Calculated mean nearest-neighbour distance and c-axis lattice thermal conductivity at 300 K of crystals of three elements

For 10 crystals of three elements, the mean nearest-neighbour distance and c-axis lattice thermal conductivity at 300 K were calculated with PET-OMat-S using UPET 0.3.1. The results are tabulated below. Unlike the other columns, the mean atomic mass came from the formula rather than from the calculations.

| crystal | mean nearest-neighbour distance (Å) | c-axis lattice thermal conductivity at 300 K (W/(m K)) | mean atomic mass (u) |
|---|---|---|---|
| GaAl3N4 (I-42m) | 1.912 | 84.0 | 26 |
| KLaS2 (R-3m) | 3.007 | 1.6 | 61 |
| KTaO3 (R-3) | 2.097 | 1.9 | 54 |
| KYS2 (R-3m) | 2.880 | 2.4 | 48 |
| SrZn2As2 (P-3m1) | 2.689 | 2.9 | 74 |
| Mg2SeS (R-3m) | 2.666 | 4.9 | 40 |
| KLaTe2 (R-3m) | 3.338 | 1.1 | 108 |
| LiAlO2 (P4_12_12) | 1.819 | 18.5 | 16 |
| ScGaN2 (R-3m) | 2.190 | 7.3 | 36 |
| LiZnSb (P6_3mc) | 2.755 | 1.9 | 65 |

The highest c-axis lattice thermal conductivity at 300 K in the table belonged to GaAl3N4 (84.0 W/(m K)), the lowest to KLaTe2 (1.1 W/(m K)). In general, the mean atomic mass was lower where the c-axis lattice thermal conductivity at 300 K was higher. An exception appeared between SrZn2As2 and KTaO3. The c-axis lattice thermal conductivity at 300 K was 2.9 W/(m K) for SrZn2As2 and 1.9 W/(m K) for KTaO3, but the mean atomic mass was 74 u and 54 u, so the mean atomic mass of SrZn2As2 was higher.